Calculated values of the effective electron mass and minimum direct gap are reported here for 11 single layers. All calculations used PBE as implemented in the unnamed plane-wave code.

```
crystal  electron mass (mₑ)  minimum direct gap (eV)
Ge5SnO6                 0.9                    2.936
ZnGe2O3                 0.9                    2.088
SiF4                    0.6                    7.116
Zr3TiS8                 0.5                    0.726
ZnPb2O3                 0.5                    1.944
HfS2                    0.4                    2.072
HfSe2                   0.3                    1.490
GaInS2                  0.2                    1.856
GaInSe2                 0.2                    1.478
GaInTe2                 0.1                    1.284
BiSbSe3                 0.1                    0.903
```

The table shows a tendency for minimum direct gap and effective electron mass to increase together: where the minimum direct gap is larger, the effective electron mass is mostly larger. The tendency does not hold for GaInS2 and Zr3TiS8. Although GaInS2 has a larger minimum direct gap (1.856 eV, against 0.726 eV for Zr3TiS8), its effective electron mass of 0.2 mₑ is smaller than the 0.5 mₑ of Zr3TiS8. For the 3 crystals that contain oxygen, the effective electron mass averages 0.8 mₑ. The remaining crystals average 0.3 mₑ.